Calculated elastic constant C44, Debye temperature and elastic constant C12 of crystals that contain aluminium

Below are the elastic constant C44, Debye temperature and elastic constant C12 of 20 crystals that contain aluminium. All values come from PET-OMat-S calculations run in UPET.

| crystal | structure | C44 (GPa) | elastic Debye temperature (K) | C12 (GPa) |
|---|---|---|---|---|
| Al2CoRu | P4/mmm | 121 | 541.6 | 118 |
| TiAl2W3C2 | P3m1 | 118 | 432.9 | 92 |
| Al3GaFeNi3 | P4mm | 113 | 470.7 | 132 |
| HfNbAlC | P-3m1 | 110 | 461.0 | 68 |
| TaAl | P4/mmm | 99 | 297.4 | 19 |
| Ti5Al10Co | P4mm | 89 | 574.8 | 77 |
| Sc3Al3Ga2Pt | P-62m | 88 | 439.7 | 47 |
| YAlInN3 | P3m1 | 86 | 521.4 | 137 |
| Al2GaAsN2 | I-4m2 | 81 | 480.7 | 101 |
| ThAl4C4 | I4/m | 78 | 579.2 | 80 |
| La2AlRuO6 | R-3 | 70 | 440.4 | 157 |
| LuYMgAl | F-43m | 60 | 286.0 | 44 |
| Sr4Al3GaSi4H4 | P3m1 | 43 | 433.6 | 34 |
| Al2GaInSb4 | P-4m2 | 32 | 236.3 | 17 |
| InAlSb2 | P-4m2 | 30 | 222.2 | 19 |
| Al5In3Au4 | P-42m | 29 | 206.3 | 71 |
| ScAlAs2 | P4/mmm | 29 | 371.8 | 61 |
| AlGaInAs3 | P6_3mc | 28 | 293.3 | 40 |
| AlInSbN | R3m | 23 | 248.1 | 53 |
| AlIn2Sb3 | P3m1 | 17 | 199.7 | 27 |

Looking at the Debye temperature, ThAl4C4 comes out on top with 579.2 K, and AlIn2Sb3 comes last with 199.7 K. The Debye temperature and the elastic constant C12 mostly move together here. A crystal with a higher Debye temperature usually also has a higher elastic constant C12. The trend does not hold for Sr4Al3GaSi4H4 and Al5In3Au4. The Debye temperature is 433.6 K for Sr4Al3GaSi4H4 and 206.3 K for Al5In3Au4, while the elastic constant C12 is 34 GPa for Sr4Al3GaSi4H4, which is lower than the 71 GPa of Al5In3Au4. The Debye temperature barely differs between Sc3Al3Ga2Pt (439.7 K) and La2AlRuO6 (440.4 K), yet the elastic constant C12 is 47 GPa for the first and 157 GPa for the second.

Calculations of this kind do not show whether all of these crystals can be made, and some of them exist only on paper.